### Calculated densities of states near the Fermi level of crystals that contain sulfur

This table holds calculated values for 8 crystals that contain sulfur. It gives their densities of states near the Fermi level. PW91 in GPAW was used. All structures had been relaxed with PBEsol first. That is a different method from the one used here. The mean atomic mass comes from the formula, not from the calculations.

| crystal | mean atomic mass (u) | DOS within 0.2 eV of the Fermi level (states/eV per atom) |
|---|---|---|
| Zr3P2S3 (P-62m) | 54.0 | 0.201 |
| InHgS2 (P6_3/mmc) | 94.9 | 0.261 |
| Sb2S5 (C2/m) | 57.7 | 0.297 |
| Li2Ni2CS (P4mm) | 29.2 | 0.408 |
| Li2Fe2CS (P4mm) | 28.3 | 0.496 |
| Sn3P2S3 (P-62m) | 64.3 | 0.510 |
| ZrS (P4/nmm) | 61.6 | 0.626 |
| V2SeS (C2/m) | 53.2 | 0.996 |

The largest value of the density of states near the Fermi level is 0.996 states/eV per atom, for V2SeS. The smallest is 0.201 states/eV per atom, for Zr3P2S3. No clear tendency connects the density of states near the Fermi level with the mean atomic mass in these crystals.